The 8 crystals of two elements in this table are compared by shear modulus, elastic constant C12 and band gap. The calculations used PBE+D3(BJ) and were run in VASP.

```
crystal    structure  shear modulus (GPa)  C12 (GPa)  band gap (eV)
RuSe2           Pa-3                100.2      62.50           0.24
WS2         P6_3/mmc                 49.6      53.34           0.89
ZnS      zinc blende                 33.0      63.07           2.17
InAs     zinc blende                 24.7      43.31           0.00
La3In     Cu3Au type                 21.1      31.80           0.00
GeSe2      CdI2 type                 17.6      40.19           0.00
HgS           P3_221                 14.2       8.97           1.22
MgTe     zinc blende                 11.6      33.38           2.52
```

The table shows no clear relation between band gap and shear modulus. Of the crystals in the table, 3 contain sulfur. Their mean band gap is 1.43 eV, against 0.55 eV for the remaining crystals.